# Computed maximum atomic spin moment and gap between filled and empty levels of point defects in crystals that contain nickel

For 10 point defects in crystals that contain nickel, the table gives the maximum atomic spin moment and gap between filled and empty levels that VASP yields at the HSE06 level. The structures come from a prior relaxation with PBEsol.

| crystal | crystal structure | defect | max. spin moment of an atom (μB) | gap between filled and empty levels (eV) |
|---|---|---|---|---|
| ZnNi3O4 | R-3m | Zn vacancy, cell of 31 atoms | 1.680 | 0.0 |
| Ta2NiO6 | P4_2/mnm | Ga-doped, cell of 36 atoms | 1.720 | 0.0 |
| MgNi4O8 | R-3m | 3.12% N | 1.600 | 0.0 |
| MnNiCl4 | – | 16.7% In, sheet | 4.551 | 0.1 |
| NiO2 | – | Ni vacancy, sheet, cell of 35 atoms | 0.613 | 0.4 |
| RbNiCl3 | P6_3/mmc | Cr-doped, cell of 30 atoms | 3.591 | 0.7 |
| NiAs2O4 | P4_2/mbc | As vacancy, cell of 27 atoms | 1.725 | 1.1 |
| NiCO3 | R-3c | Au-doped, cell of 40 atoms | 1.743 | 1.5 |
| NiCN2 | Cmcm | As-doped, cell of 32 atoms | 1.563 | 1.6 |
| Mg3NiF8 | P2/m | 12.5% O | 1.793 | 2.8 |

Sorting by the gap between filled and empty levels leaves the maximum atomic spin moment without any clear pattern. The 6 crystals that contain oxygen have a mean gap between filled and empty levels of 0.5 eV, the others one of 1.3 eV.